Using GPAW and PBEsol, we calculated the volume per atom and density for 8 crystals of space group P-6m2, and the table shows the results.

```
crystal	volume per atom (Å³)	density (g/cm³)
Ta2VN3	9.99	12.60
TaVCo6	11.10	10.95
Cr4GaInC2	11.49	7.53
AlCu6Sn	13.01	8.41
In2Ag3Au	18.47	11.24
SiPb3	27.50	9.81
K2ZnPbAs2	30.73	4.51
Rb4PBr	36.42	3.44
```

Ta2VN3 has the highest density in the table, at 12.60 g/cm³, and Rb4PBr the lowest, at 3.44 g/cm³. Look down the table and a trend appears: crystals whose density is higher usually have a volume per atom that is smaller.

The trend does not hold for In2Ag3Au and Cr4GaInC2. With 11.24 g/cm³ against 7.53 g/cm³, In2Ag3Au is the one whose density is higher, but its volume per atom is larger (18.47 Å³ against 11.49 Å³). The larger volume per atom of In2Ag3Au would, on its own, make it lighter for its size than Cr4GaInC2. What turns this around is the mean atomic mass, 125.0 u for In2Ag3Au and 52.1 u for Cr4GaInC2. Density is that mass divided by the volume per atom, so In2Ag3Au ends up the denser of the two.